The minimum direct gaps of 11 crystals that contain gallium were calculated with GLLB-SC in GPAW, and the results are collected in the following table. The crystal structures used here had been relaxed beforehand with another method, r2SCAN. The mean atomic mass in the table is not a result of the calculations but follows directly from the formula.

```
crystal	mean atomic mass (u)	minimum direct gap (eV)
Ga2InAs3 (Cmc2_1)	80	0.6
GaAlAs2 (R3m)	62	1.6
AlGaIn6S8 (Amm2)	65	1.8
Ga2Se3 (Pnma)	75	2.4
Ga2CdSe4 (I-4)	81	2.6
GaAlP2 (I-42d)	40	2.7
Al2GaInN4 (Pm)	37	3.1
GaN (P4_2/mnm)	42	3.2
GaN (rock salt)	42	3.3
Al3Ga2InN6 (Cm)	35	3.4
AlGaS3 (Cc)	39	4.1
```

- Of all the crystals in the table, AlGaS3 has the largest minimum direct gap, 4.1 eV, and Ga2InAs3 the smallest, 0.6 eV.
- As a rule, though not without exceptions, a higher mean atomic mass goes together with a smaller minimum direct gap in this table.
- Ga2CdSe4 and GaAlAs2 go against this tendency. Ga2CdSe4 has the higher mean atomic mass (81 u against 62 u), yet its minimum direct gap is larger: 2.6 eV against 1.6 eV.
- Among the crystals, 4 contain nitrogen. Their mean minimum direct gap is 3.2 eV, against 2.3 eV for the others.

Whether every crystal in the list can be made is not something these calculations reveal, and some of them exist only on paper.